The table lists ionisation energy and electron affinity for 14 films with (110) faces. All values are calculated with WC in GPAW 26.7.0. Before these calculations, all structures were relaxed with PBEsol.

| crystal | crystal structure | film | ionisation energy (eV) | electron affinity (eV) |
|---|---|---|---|---|
| Li2S(110) | antifluorite | 12.0 Å | 5.36 | 1.883 |
| NaCl(110) | rock salt | 5.9 Å | 6.03 | 1.945 |
| Rb2Tl3I5(110) | – | 15 Å, Rb at the surface | 4.70 | 2.973 |
| Pb2SeS(110) | P4/mmm | 6.0 Å | 4.38 | 3.081 |
| K2Tl3I5(110) | – | 15 Å, K at the surface | 4.88 | 3.156 |
| TlI(110) | – | 15 Å, Tl at the surface | 5.38 | 3.949 |
| In2Tl3I5(110) | – | 15 Å, In at the surface | 5.05 | 4.151 |
| Zr3Sn2O10(110) | – | 7 Å, Sn at the surface | 6.87 | 4.256 |
| CdS(110) | zinc blende | 18.6 Å | 6.03 | 4.713 |
| Si4GeC(110) | P-1 | 13.8 Å | 4.85 | 4.779 |
| InTe(110) | C2/m | 16.6 Å | 4.97 | 4.877 |
| Hg2SeS(110) | – | 9 Å, S at the surface | 5.52 | 4.940 |
| BP(110) | zinc blende | 14.4 Å | 5.33 | 4.984 |
| BAs(110) | – | 12 Å, As at the surface | 5.13 | 5.018 |

In this table, ionisation energy does not follow electron affinity in any clear way. BAs(110) tops the table in electron affinity with 5.018 eV, and Li2S(110) comes last with 1.883 eV.